The table lists 14 crystals that contain cadmium with their band gap, effective hole mass and mean nearest-neighbour distance. All values were calculated with PBE in VASP. Whether all of these crystals can be produced is not settled by these calculations. Some are known only as computed structures.

```
crystal	band gap (eV)	hole mass (mₑ)	mean nearest-neighbour distance (Å)
MnCdS2 (C2/m)	0.629	0.518	2.638
Zn3Cd4Te7 (Imm2)	0.663	0.174	2.750
Zn3Cd4Se7 (Imm2)	0.602	0.202	2.562
CaMgCdS3 (P-62m)	1.592	0.706	2.586
CdPbSeS (Cm)	1.275	0.713	2.665
Mg5Cd2O7 (I4/mmm)	1.194	0.686	2.116
ZnBeCd2Se4 (Pm)	0.919	0.275	2.419
Sr3CdPtO6 (R-3c)	1.969	1.754	2.228
CdSi2PbO7 (C2)	1.091	1.681	1.746
Cd4Te3S (P-4m2)	0.507	0.145	2.768
MgAl4CdS8 (F-43m)	2.546	0.858	2.446
Cd5Te3Se2 (Cm)	0.393	0.121	2.742
Cd2SeSO8 (C2/m)	1.981	1.892	1.697
Mg3Zn4CdTe8 (Pm)	1.228	0.292	2.722
```

Among these crystals, the band gap is largest for MgAl4CdS8 (2.546 eV). It is smallest for Cd5Te3Se2 (0.393 eV). In most cases, the crystal with the larger effective hole mass also has the larger band gap. Some pairs break this pattern. CdSi2PbO7 and CaMgCdS3 go against this tendency. CdSi2PbO7 has the larger effective hole mass of the two (1.681 mₑ against 0.706 mₑ). Yet its band gap is smaller (1.091 eV against 1.592 eV). For the 4 crystals that contain tellurium, the band gap averages 0.698 eV. For all others it averages 1.380 eV.